Properties of nickel-doped crystals: gap between filled and empty levels and distance to the site's neighbours

For 10 nickel-doped crystals, the gap between filled and empty levels and distance to the site's neighbours were calculated with HSE06, using the unnamed code, and are collected in the table.

| crystal | crystal structure | defect | gap between filled and empty levels (eV) | mean distance to neighbours (Å) |
|---|---|---|---|---|
| Ge | P6_3/mmc | Ni-doped, cell of 48 atoms | 0.0 | 2.31 |
| RhP2 | P2_1/c | Ni-doped, cell of 36 atoms | 0.0 | 2.30 |
| Cu3AsS4 | Pmn2_1 | Ni-doped, cell of 32 atoms | 0.0 | 2.22 |
| BaSi2 | Pnma | Ni-doped, cell of 24 atoms | 0.0 | 2.39 |
| Si | Cmcm | Ni-doped, cell of 36 atoms | 0.4 | 2.28 |
| CuInS2 | I-42d | Ni-doped, cell of 40 atoms | 0.6 | 2.26 |
| GeO2 | Pbcn | Ni-doped, cell of 24 atoms | 2.6 | 1.86 |
| AlN | zinc blende | Ni-doped, cell of 54 atoms | 2.7 | 1.93 |
| CuPN2 | I-42d | Ni-doped, cell of 64 atoms | 2.8 | 2.10 |
| Ga2O3 | C2/m | Ni-doped, cell of 30 atoms | 3.0 | 1.84 |

Of the listed crystals, Ni-doped BaSi2 has the largest distance to the site's neighbours, at 2.39 Å, and Ni-doped Ga2O3 the smallest, at 1.84 Å. In general, the distance to the site's neighbours is smaller where the gap between filled and empty levels is larger. One exception is given by Ni-doped Si and Ni-doped Cu3AsS4, with values of gap between filled and empty levels of 0.4 eV and 0.0 eV and values of distance to the site's neighbours of 2.28 Å and 2.22 Å. Here the crystal with the larger gap between filled and empty levels, Ni-doped Si, has the larger distance to the site's neighbours. Another exception is found for Ni-doped CuPN2 and Ni-doped GeO2. Although Ni-doped CuPN2 has the larger gap between filled and empty levels (2.8 eV against 2.6 eV), its distance to the site's neighbours of 2.10 Å is larger than that of Ni-doped GeO2 (1.86 Å).